### Calculated volume per atom and density of crystals that contain zinc

Calculations with MACE-MPA-0, carried out in MACE, provide the volume per atom and density of the 10 crystals that contain zinc listed in the table below. Unlike the other columns, the mean atomic mass is not calculated but is determined by the formula alone.

```
crystal	volume per atom (Å³)	density (g/cm³)	mean atomic mass (u)
Zn2Cd3O5 (I4/mmm)	12.378	7.4	54.80
LiZn2Ru (Heusler)	13.809	7.2	59.69
ZnPdO2 (Pmna)	12.554	6.7	50.95
ZnCdSn2Sb4 (Aem2)	34.173	5.5	112.78
Mn2ZnSe4 (spinel)	21.783	5.3	70.16
La2Ti3ZnO10 (I-4m2)	12.628	5.3	40.42
Zn3CdTe2S2 (P-4m2)	26.208	5.0	78.48
ZnCd3Se2S2 (P3m1)	26.599	4.9	78.08
Mg3Zn4O7 (Cm)	12.318	4.3	31.89
Zn5Cd3S8 (Cm)	22.324	4.3	57.54
```

The volume per atom and the mean atomic mass tend to increase together: crystals with a larger volume per atom mostly show a higher mean atomic mass. The tendency does not hold for La2Ti3ZnO10 and Zn2Cd3O5. The volume per atom is 12.628 Å³ for La2Ti3ZnO10 and 12.378 Å³ for Zn2Cd3O5, but the mean atomic mass of La2Ti3ZnO10, 40.42 u, is lower than the 54.80 u of Zn2Cd3O5. The volume per atom ranges from 12.318 Å³ for Mg3Zn4O7 to 34.173 Å³ for ZnCdSn2Sb4. The 4 crystals that contain oxygen have a mean volume per atom of 12.470 Å³, against 24.149 Å³ for the remaining crystals.